# Calculated effective hole mass and minimum direct gap of crystals of three elements

For 10 crystals of three elements, we calculated the effective hole mass and minimum direct gap with PBE, using VASP 6.6.1, and gathered the results in the table.

```
crystal	structure	hole mass (mₑ)	minimum direct gap (eV)
CsAu2I3	Cmcm	1.351	1.474
HfPbO3	Cm	0.863	1.839
HfSnO4	P2/c	2.148	3.198
Li4Br3Cl	Pm-3m	1.169	5.209
Mg2Sn3O8	P6_3mc	3.154	1.956
HfCu4S4	I-42m	1.245	1.483
KNiO2	I-42d	3.246	0.513
Rb3Au3Sb2	R-3m	0.479	1.208
Ti2N2O	Cc	1.195	1.457
MgSn5O6	P3m1	2.314	1.177
```

In this set, the minimum direct gap does not follow the effective hole mass in any obvious way. Averaged over the 3 crystals that contain tin, the effective hole mass is 2.539 mₑ. Averaged over all the others, it is 1.364 mₑ. No crystal in the table exceeds the effective hole mass of KNiO2, at 3.246 mₑ, and none falls below that of Rb3Au3Sb2, at 0.479 mₑ.